**Surface energy and minimum direct gap of films that contain antimony**

The table lists surface energy and minimum direct gap for 9 films that contain antimony, all calculated with PBE in VASP 6.6.1.

```
crystal,crystal structure,film,surface energy (J/m²),minimum direct gap (eV)
Ga4InSb2As3(010),Imm2,8.5 Å,0.46,0.36
GaInSb2(11-20),R3m,11.4 Å,0.37,0.46
In2SbP(11-20),P3m1,13.3 Å,0.28,0.49
GaIn2SbP2(11-20),P3m1,6.4 Å,0.41,0.54
Al4BiSbAs2(11-20),R3m,10.7 Å,0.47,0.73
AlGa4SbAs4(100),Imm2,8.3 Å,0.54,0.77
Al3SbAs2(11-20),P3m1,8.3 Å,0.57,1.19
Al3SbAsP(010),Imm2,4.1 Å,0.54,1.37
Li3Zn2SbO6(010),C2/m,9.2 Å,0.88,2.37
```

In crystals whose minimum direct gap is larger, the surface energy is mostly higher. Against the trend, In2SbP(11-20) has a surface energy of 0.28 J/m², lower than the 0.46 J/m² of Ga4InSb2As3(010), even though its minimum direct gap of 0.49 eV is larger than the 0.36 eV of Ga4InSb2As3(010). Li3Zn2SbO6(010) has the highest surface energy, at 0.88 J/m². In2SbP(11-20) has the lowest, at 0.28 J/m².